This entry covers 8 crystals of space group Pmn2_1. Their mean nearest-neighbour distance and maximum zone-centre phonon frequency without LO shift were calculated with PBE, using VASP 6.6.1.

\begin{tabular}{lrr}
\hline
crystal & mean nearest-neighbour distance (Å) & max. phonon at Γ, no LO shift (cm⁻¹) \\
\hline
Ga2SeS & 2.417 & 348.87 \\
Ni2SiGe & 2.326 & 379.26 \\
MnCdTe2 & 2.770 & 184.48 \\
NiIrSi2 & 2.369 & 461.38 \\
Mg2SeS & 2.496 & 333.05 \\
Ti2PdPtSi2 & 2.491 & 415.09 \\
LiAgH2 & 1.864 & 1228.16 \\
ZrTiPt2Si2 & 2.533 & 406.51 \\
\hline
\end{tabular}

- MnCdTe2 has the largest mean nearest-neighbour distance in the table, at 2.770 Å. LiAgH2 has the smallest, at 1.864 Å.
- Crystals with a larger mean nearest-neighbour distance mostly have a lower maximum zone-centre phonon frequency without LO shift. The tendency has exceptions.
- Ti2PdPtSi2 and Ni2SiGe do not fit the tendency. The mean nearest-neighbour distance is 2.491 Å for Ti2PdPtSi2 and 2.326 Å for Ni2SiGe. The maximum zone-centre phonon frequency without LO shift is 415.09 cm⁻¹ for Ti2PdPtSi2 and 379.26 cm⁻¹ for Ni2SiGe, so the maximum zone-centre phonon frequency without LO shift of Ti2PdPtSi2 is higher.